Here we look at 9 crystals that contain oxygen. Their mean nearest-neighbour distance, minimum direct gap and density were calculated in the unnamed code with r2SCAN+SOC, and the table below shows the results. The column with the mean atomic mass is derived from the formula and does not come from the calculations.

| crystal | structure | mean nearest-neighbour distance (Å) | minimum direct gap (eV) | density (g/cm³) | mean atomic mass (u) |
|---|---|---|---|---|---|
| SbO2 | C2/c | 1.9956 | 2.9 | 6.609 | 51 |
| Ba2HfPbO6 | P4/mmm | 2.2698 | 1.2 | 8.315 | 76 |
| Sr2TiO4 | I4/mmm | 2.1087 | 2.6 | 5.010 | 41 |
| HfSi2O6 | C222 | 1.6494 | 5.8 | 3.626 | 37 |
| WTeO6 | P4/mmm | 1.8861 | 1.3 | 6.289 | 51 |
| Ga2O3 | R3m | 1.9411 | 2.7 | 6.110 | 37 |
| Hf3GeO8 | P-4m2 | 1.9940 | 1.7 | 9.381 | 61 |
| InCuO2 | R-3m | 1.9173 | 1.1 | 6.389 | 53 |
| Sr2TiSnO6 | Fm-3m | 2.1309 | 3.6 | 5.749 | 44 |

Of all the crystals here, HfSi2O6 has the largest minimum direct gap (5.8 eV), while InCuO2 has the smallest (1.1 eV). Crystals with a larger minimum direct gap tend to have a lower mean atomic mass. Contrary to this tendency, SbO2 has a larger minimum direct gap than Sr2TiO4 (2.9 eV against 2.6 eV), while its mean atomic mass is higher (51 u against 41 u). A further exception is Sr2TiSnO6. Its minimum direct gap of 3.6 eV is larger than that of Ga2O3, which has 2.7 eV, but its mean atomic mass is higher, at 44 u compared with 37 u.